Calculated formation energy, mean nearest-neighbour distance and band gap of crystals that contain bismuth

The table below gives the formation energy, mean nearest-neighbour distance and band gap of 10 crystals that contain bismuth, all calculated with r2SCAN+rVV10 in VASP.

| crystal | formation energy (eV/atom) | mean nearest-neighbour distance (Å) | band gap (eV) |
|---|---|---|---|
| BiO2 (I4_1/amd) | −1.0801 | 2.216 | 0.0 |
| Bi3SbTe3SeS2 (Cm) | −0.3110 | 2.872 | 0.4 |
| GeBi2Sb2Se7 (P3m1) | −0.3201 | 2.836 | 0.4 |
| Bi3SbTeSe3S2 (Cm) | −0.3924 | 2.829 | 0.5 |
| CsBi2 (cubic Laves) | −0.3763 | 3.633 | 0.0 |
| GeBiSb3S7 (P3m1) | −0.3224 | 2.700 | 0.6 |
| AgBiTe2 (R3m) | 0.0019 | 2.885 | 0.7 |
| TlMo2BiO6 (Pmm2) | −1.6691 | 2.100 | 0.0 |
| BiO2 (fluorite) | −1.0720 | 2.352 | 0.0 |
| RbBi2 (cubic Laves) | −0.3511 | 3.584 | 0.0 |

In most cases a larger mean nearest-neighbour distance goes with a higher formation energy, although there are exceptions. CsBi2 goes against this: its mean nearest-neighbour distance is larger than that of Bi3SbTe3SeS2 (3.633 Å against 2.872 Å), yet its formation energy is lower (−0.3763 eV/atom against −0.3110 eV/atom).